Using MACE-MPA-0+D3(BJ) in MACE 0.3.16, we calculated the maximum zone-centre phonon frequency without LO shift, minimum optical phonon frequency and density of 6 crystals of three elements, which the table below summarizes. Mean atomic masses are obtained from the formula and are not results of the calculations.

```
crystal   structure  mean atomic mass (u)  max. phonon at Γ, no LO shift (cm⁻¹)  min. optical phonon at Γ (cm⁻¹)  density (g/cm³)
ScTaO4       Cmc2_1                  48.3                                966.80                             56.8             6.28
MgZnSe2        P3m1                  61.9                                289.30                             47.4             4.20
Zn2PCl         P3m1                  49.3                                365.11                            -55.6             3.68
CuInS2         R-3m                  60.6                                440.00                             75.1             4.49
LaSc3S6        Imm2                  46.6                                377.53                            -70.0             3.55
Sb2Te2Se       R-3m                 115.5                                179.63                             53.4             6.43
```

- The minimum optical phonon frequency is highest for CuInS2 (75.1 cm⁻¹) and lowest for LaSc3S6 (-70.0 cm⁻¹).
- Crystals with a higher minimum optical phonon frequency tend to have a higher density as well.
- CuInS2 departs from this trend. Its minimum optical phonon frequency is higher than that of Sb2Te2Se (75.1 cm⁻¹ against 53.4 cm⁻¹), yet its density is lower (4.49 g/cm³ against 6.43 g/cm³).

Negative entries in the table denote imaginary phonon frequencies, which indicate that the structure is not stable in this form.